## Films with (10-10) faces that contain nitrogen: ionisation energy, electron affinity and band gap

This table collects calculated ionisation energy, electron affinity and band gap for 6 films with (10-10) faces that contain nitrogen, obtained with PBEsol in CP2K.

| crystal | crystal structure | film | ionisation energy (eV) | electron affinity (eV) | band gap (eV) |
|---|---|---|---|---|---|
| Ga5InN6(10-10) | P31m | 4.9 Å | 5.9 | 4.7 | 1.185 |
| Sc4Al2Ga3N9(10-10) | – | 8 Å, Al at the surface | 5.4 | 4.7 | 0.640 |
| Y2Sc4Ga3N9(10-10) | – | 8 Å, Y at the surface | 4.4 | 3.5 | 0.917 |
| Sc2GaN3(10-10) | – | 8 Å, Sc at the surface | 4.3 | 3.5 | 0.780 |
| Sc5AlN6(10-10) | P31m | 5.4 Å | 3.1 | 2.0 | 1.069 |
| YAl2N3(10-10) | P-3m1 | 13.4 Å | 2.3 | 2.1 | 0.170 |

The ionisation energy ranges from 2.3 eV for YAl2N3(10-10) to 5.9 eV for Ga5InN6(10-10). Crystals with a larger electron affinity mostly have a higher ionisation energy as well.

An exception is YAl2N3(10-10), whose electron affinity of 2.1 eV is larger than that of Sc5AlN6(10-10) (2.0 eV), while its ionisation energy, 2.3 eV, is lower than that of Sc5AlN6(10-10), 3.1 eV. Taking the 3 crystals that contain aluminium separately, their mean ionisation energy is 3.6 eV, compared with 4.9 eV for the remaining crystals.